**Films with (110) faces: electron affinity and band gap**

For 17 films with (110) faces, we calculated the electron affinity and band gap with r2SCAN in VASP 6.6.1, and the results are collected in the table below. Prior to these calculations, all structures were relaxed with PBEsol.

| crystal | crystal structure | film | electron affinity (eV) | band gap (eV) |
|---|---|---|---|---|
| Li3Al3Br2F10(110) | – | 9 Å, Br at the surface | 2.436 | 5.28 |
| NaBr(110) | rock salt | 12.5 Å | 1.784 | 4.48 |
| SiC(110) | zinc blende | 7.7 Å, H-capped | 2.889 | 2.44 |
| Si(110) | Ia-3 | 4.7 Å, H-capped | 2.865 | 2.32 |
| SiO2(110) | C222_1 | 13.1 Å | 4.405 | 2.31 |
| ZrSiO4(110) | F-43m | 5.8 Å | 3.898 | 1.63 |
| CdGeP2(110) | I-42d | 10.1 Å | 4.487 | 1.10 |
| LaSb(110) | rock salt | 4.6 Å | 2.979 | 1.05 |
| GeSn(110) | zinc blende | 8.6 Å, H-capped | 3.619 | 1.01 |
| AlSb(110) | – | 9 Å, Sb at the surface | 4.181 | 0.90 |
| GaSb(110) | zinc blende | 8.6 Å | 3.982 | 0.73 |
| AlAs(110) | zinc blende | 6.0 Å | 5.081 | 0.52 |
| Mg2Sn(110) | antifluorite | 14.3 Å | 3.460 | 0.40 |
| CdS(110) | rock salt | 13.3 Å | 4.889 | 0.18 |
| Be5Sn5Sb6P4(110) | – | 11 Å, P at the surface | 4.729 | 0.18 |
| ZnSnSb2(110) | I-42d | 8.9 Å | 4.497 | 0.18 |
| ScInN2(110) | P4/mmm | 6.8 Å | 3.665 | 0.16 |

There is a clear tendency for the electron affinity to be smaller in crystals whose band gap is larger. For SiO2(110) and Mg2Sn(110), the trend does not hold: the band gap is 2.31 eV for SiO2(110) and 0.40 eV for Mg2Sn(110), whereas the electron affinity is 4.405 eV and 3.460 eV, respectively, so the electron affinity of SiO2(110) is larger. For Si(110) and SiO2(110), the band gap is nearly identical (2.32 eV, 2.31 eV), while the electron affinity differs clearly (2.865 eV, 4.405 eV). Averaged over the 4 crystals that contain tin, the band gap is 0.44 eV. The remaining ones average 1.78 eV.